# Calculated mean nearest-neighbour distance and surface energy of films that contain oxygen

For 17 films that contain oxygen, the mean nearest-neighbour distance and surface energy were calculated with MACE at the MACE-MPA-0 level. The results are given in the table.

| crystal | crystal structure | film | mean nearest-neighbour distance (Å) | surface energy (J/m²) |
|---|---|---|---|---|
| MoO2(100) | P4_2/mnm | 9.3 Å | 1.9967 | 1.1 |
| InCuO2(11-20) | R-3m | 10.1 Å | 1.9293 | 0.8 |
| ScInCu2O4(11-20) | P-3m1 | 6.6 Å | 1.9013 | 0.9 |
| GaPN2O(010) | Cm | 17.6 Å | 1.6497 | 1.6 |
| Ca2CuCl2O2(100) | I4/mmm | 3.8 Å | 2.2856 | 0.6 |
| ScZnGaO4(11-20) | R3m | 8.2 Å | 1.9528 | 1.0 |
| TiSiO4(100) | C2/m | 13.3 Å | 1.8022 | 0.8 |
| Ti2O(10-10) | CdI2 type | 10.3 Å | 2.1038 | 2.1 |
| GeO2(100) | rutile | 6.6 Å | 1.8690 | 0.9 |
| LaTaSi2O8(100) | I-4m2 | 3.5 Å | 1.7446 | 0.8 |
| MgZnO2(010) | Cm | 4.9 Å | 1.9258 | 1.2 |
| Li2ZrO3(010) | C2/c | 9.1 Å | 1.9933 | 2.1 |
| TiO(10-11) | P-62m | 7.1 Å | 1.9716 | 1.2 |
| Al2O3(010) | Pnnm | 19.4 Å | 1.7291 | 1.6 |
| IrRuO4(100) | P-42_1m | 6.7 Å | 1.9400 | 1.6 |
| AlGaO3(001) | C2/m | 16.8 Å | 1.8402 | 1.9 |
| Sr2HfTiO6(100) | I4/m | 11.2 Å | 2.0628 | 1.0 |

The mean nearest-neighbour distance ranges from 1.6497 Å for GaPN2O(010) to 2.2856 Å for Ca2CuCl2O2(100). The mean nearest-neighbour distance and the surface energy appear to be unrelated within this set. A pair with closely matching mean nearest-neighbour distances is formed by LaTaSi2O8(100) (1.7446 Å) and Al2O3(010) (1.7291 Å). Their surface energies are nevertheless clearly apart, at 0.8 J/m² and 1.6 J/m².